For this exercise we take 13 zinc vacancies and tabulate their outward shift of the neighbours and maximum shift of a host atom, values that were calculated with PET-MAD-S 1.6 using UPET.

```
crystal      crystal structure                                                                              defect  mean outward shift of neighbours (Å)  max. shift of a host atom (Å)
KLaZnH6                   P3m1                                                        Zn vacancy, cell of 53 atoms                                 0.201                           0.30
La2MgZn3Al4              P-4m2                                          Zn vacancy (4-fold site), cell of 29 atoms                                 0.116                           0.12
Zn3CdSeS3                 P3m1  Zn vacancy (next to 4 S), +3% biaxial strain in the (0001) plane, cell of 31 atoms                                 0.011                           0.20
Zn2CdS3                   P3m1                                          Zn vacancy (site 2 of 4), cell of 35 atoms                                 0.005                           0.10
ZnAgPt2                   Pmmm                 Zn vacancy, +1% biaxial strain in the (100) plane, cell of 31 atoms                                −0.028                           0.12
ZnS                     P6_3mc                                          Zn vacancy (site 2 of 2), cell of 31 atoms                                −0.033                           0.11
ZnAl2                    P-3m1                                                        Zn vacancy, cell of 23 atoms                                −0.035                           0.08
Zn3Al2Pt3                   Pm                          Zn vacancy (next to 3 Al, 6 Pt and 4 Zn), cell of 31 atoms                                −0.044                           0.20
BaZn2As2                I4/mmm                                                        Zn vacancy, cell of 24 atoms                                −0.057                           0.16
MgZn5Te3S3                  Pm                                          Zn vacancy (site 5 of 5), cell of 23 atoms                                −0.123                           0.18
Ti3Zn3N                  Fd-3m                                          Zn vacancy (6-fold site), cell of 27 atoms                                −0.123                           0.12
ZnSnAs2                    R3m                                                        Zn vacancy, cell of 27 atoms                                −0.131                           0.17
ZnGeSb2                  I-42d                                                        Zn vacancy, cell of 31 atoms                                −0.264                           0.27
```

Of all the crystals in the table, the Zn vacancy in KLaZnH6 has the largest outward shift of the neighbours, 0.201 Å, and the Zn vacancy in ZnGeSb2 the smallest, −0.264 Å. No clear connection between the outward shift of the neighbours and the maximum shift of a host atom can be read from these values.